## Computed lattice parameter a and density for crystals of space group P-3m1 that contain tin

Using SIESTA and AM05, we obtained the lattice parameter a and density of 9 crystals of space group P-3m1 that contain tin, listed in the table that follows. The mean atomic mass listed alongside is simply derived from each formula.

```
crystal     a (Å)  density (g/cm³)  mean atomic mass (u)
Mg4ZnSnO6  3.0703             4.94                 31.44
GeSn2S3    3.9914             4.97                 67.70
LiCu3Sn2   4.1499             6.73                 72.50
SiSn       4.2524             4.47                 73.40
GeSn2Se3   4.1470             5.97                 91.16
Cu5AuSn6   4.1742             8.86                102.25
Sn3Te2Se   4.4086             6.33                115.05
GeSn2Te3   4.3769             6.40                115.47
CuAu3Sn4   4.3146            10.81                141.16
```

The lattice parameter a is largest for Sn3Te2Se (4.4086 Å) and smallest for Mg4ZnSnO6 (3.0703 Å). Crystals with a higher mean atomic mass mostly show a larger lattice parameter a too, although not every pair need follow this. The trend does not hold for CuAu3Sn4 and Sn3Te2Se. Although the mean atomic mass of CuAu3Sn4 is higher (141.16 u versus 115.05 u), its lattice parameter a (4.3146 Å) is smaller than that of Sn3Te2Se (4.4086 Å).